### Minimum optical phonon frequency and band gap of crystals of space group I-42m: calculated values

In the table, calculated values of the minimum optical phonon frequency and band gap are given for 8 crystals of space group I-42m. The calculations were performed with VASP 6.6.1 at the PBEsol level.

```
crystal,min. optical phonon at Γ (cm⁻¹),band gap (eV)
KTi2BiO6,-143.6,2.110
LiLaTi2O6,-165.8,2.115
Mg2GaAgTe4,36.1,1.179
LaAl2BiO6,-122.8,2.514
Au2HgSiTe4,17.4,0.000
CdCu2SnSe4,44.7,0.000
BeAg2GeS4,51.9,0.632
NaInCd2Se4,42.0,0.897
```

Where the minimum optical phonon frequency is higher, the band gap is mostly smaller. NaInCd2Se4 goes against this: its minimum optical phonon frequency is higher than that of Au2HgSiTe4 (42.0 cm⁻¹ against 17.4 cm⁻¹), yet its band gap is larger (0.897 eV against 0.000 eV). The 3 crystals that contain oxygen have a mean band gap of 2.246 eV, while the mean for the others is 0.542 eV. Negative entries in the phonon frequency table denote imaginary frequencies. Their presence indicates that the structure is unstable in the form considered. Whether all of these crystals can be made is not shown by calculations of this kind, and some of them exist only on paper.